Results table: change in volume per atom and distance to the site's neighbours of point defects in crystals that contain gallium

The table below lists the change in volume per atom and distance to the site's neighbours of 14 point defects in crystals that contain gallium, calculated with PET-OMat-S in UPET 0.3.1.

```
crystal      crystal structure                                              defect  change in volume (%)  mean distance to neighbours (Å)
GaAlN2                    P3m1                                            4.17% Si                 3.290                             2.27
MgGa2P2               P6_3/mmc                                               25% Y                 2.263                             2.84
Ga3AlN4                     Pm                                            8.33% Sn                 1.937                             2.07
GaCuSe2                  I-42d                          Cr-doped, cell of 32 atoms                 1.411                             2.53
AlGa2In2Sb5                R3m                          Cd-doped, cell of 40 atoms                 0.641                             2.82
GaIn3P4                    R3m                          Ge-doped, cell of 32 atoms                 0.501                             2.48
Al2Ga4P3N3                  Cm                                             16.7% C                 0.344                             2.04
GaInAs2                    R3m  14.3% Sn, +0.8% biaxial strain in the (0001) plane                 0.255                             2.66
Ga2SbAs                    R3m                          Sn-doped, cell of 32 atoms                -0.121                             2.61
GaBi                    P4/nmm                                            12.5% Cd                -0.181                             3.21
Al5GaSb6                    Cm                                              20% Si                -0.245                             2.67
GaP                   wurtzite                                              25% Zn                -0.586                             2.40
Al2GaInN4                P-42m                          Si-doped, cell of 32 atoms                -0.914                             1.80
AlGa4B3N8                 Pmm2                          Si-doped, cell of 32 atoms                -1.818                             1.76
```

The largest change in volume per atom in the table belongs to GaAlN2 with 4.17% Si (3.290 %), the smallest to Si-doped AlGa4B3N8 (-1.818 %). Sorting by distance to the site's neighbours does not bring the changes in volume per atom into any recognisable pattern.